# Computed values of mean nearest-neighbour distance and formation energy for crystals of space group Fmm2 that contain nitrogen

The following table gives 19 crystals of space group Fmm2 that contain nitrogen together with their mean nearest-neighbour distance and formation energy, as obtained from MACE-MPA-0 calculations run in MACE. The mean atomic mass was not obtained from the calculations but simply worked out from each formula.

| crystal | mean nearest-neighbour distance (Å) | mean atomic mass (u) | formation energy (eV/atom) |
|---|---|---|---|
| Lu3GeN3O2 | 2.008 | 75 | -1.92 |
| Y3GeN3O2 | 2.055 | 46 | -1.85 |
| Ta2V2CN3 | 2.133 | 65 | -0.75 |
| Ta5V3N8 | 2.150 | 73 | -0.98 |
| La3GeN3O2 | 2.155 | 63 | -1.88 |
| Ta2V2C3N | 2.162 | 64 | -0.40 |
| Ti2W2C3N | 2.163 | 64 | -0.37 |
| WMo3N4 | 2.169 | 66 | -0.34 |
| Ta2W2CN3 | 2.187 | 98 | -0.56 |
| Sc4AlGaIn2N8 | 2.190 | 39 | -1.01 |
| Nb2W2C3N | 2.193 | 75 | -0.26 |
| Hf4TaNb2VN8 | 2.211 | 78 | -1.42 |
| Rb2Ti2Cu2PN3 | 2.220 | 47 | -0.55 |
| TaNb7N8 | 2.225 | 59 | -1.09 |
| Hf3Nb5N8 | 2.225 | 70 | -1.35 |
| Nb4CN3 | 2.232 | 53 | -0.83 |
| ZrHf6TaN8 | 2.247 | 91 | -1.68 |
| Al8SbAs4PN2 | 2.283 | 44 | -0.46 |
| Rb2Ti2Cu2P3N | 2.334 | 50 | -0.58 |

There is no obvious tendency connecting mean nearest-neighbour distance and formation energy in this table, so one cannot be used to guess the other. Hf4TaNb2VN8 and Rb2Ti2Cu2PN3 have nearly the same mean nearest-neighbour distance, 2.211 Å and 2.220 Å, but clearly different values of formation energy: -1.42 eV/atom and -0.55 eV/atom.